## Table of maximum gap near the Fermi level and change in volume per atom: point defects in crystals that contain tellurium

This page collects calculated values of maximum gap near the Fermi level and change in volume per atom for 11 point defects in crystals that contain tellurium. All calculations were carried out in VASP with PBE+D3(BJ).

```
crystal,crystal structure,defect,max. gap near the Fermi level (eV),change in volume (%)
Sb2Te2Se,R-3m,12.5% Ti,0.25,-1.7
Sb2TeSe2,R3m,"Cl-doped, +3% biaxial strain in the (0001) plane, cell of 35 atoms",0.27,-0.1
YBiTe3,R3m,"4.76% I, +0.8% biaxial strain in the (0001) plane",0.80,0.1
Bi2TeSe2,R-3m,25% As,0.42,-2.4
Bi2Sb2Te5Se,R3m,16.7% Pb,0.24,-0.4
In4TeSeS2,P3m1,"Br-doped, cell of 32 atoms",0.30,1.5
MoTeSe,P-6m2,"Br-doped, cell of 24 atoms",0.35,0.6
W2TeSe3,Pmn2_1,8.33% I,0.52,1.2
In2TeSe,R3m,"25% Zn, −4.5% biaxial strain in the (0001) plane",0.36,-4.8
WTeSe,P6_3mc,"I-doped, cell of 24 atoms",0.55,-0.4
GaInTeSe,R3m,"14.3% I, −1.5% biaxial strain in the (0001) plane",0.63,0.2
```

Within this table, knowing the change in volume per atom of a crystal gives little indication of its maximum gap near the Fermi level. For the 3 entries that contain antimony, the maximum gap near the Fermi level averages 0.25 eV. The corresponding mean for the other entries is 0.49 eV. The largest maximum gap near the Fermi level in the table belongs to YBiTe3 with 4.76% I (0.80 eV), and the smallest to Bi2Sb2Te5Se with 16.7% Pb (0.24 eV).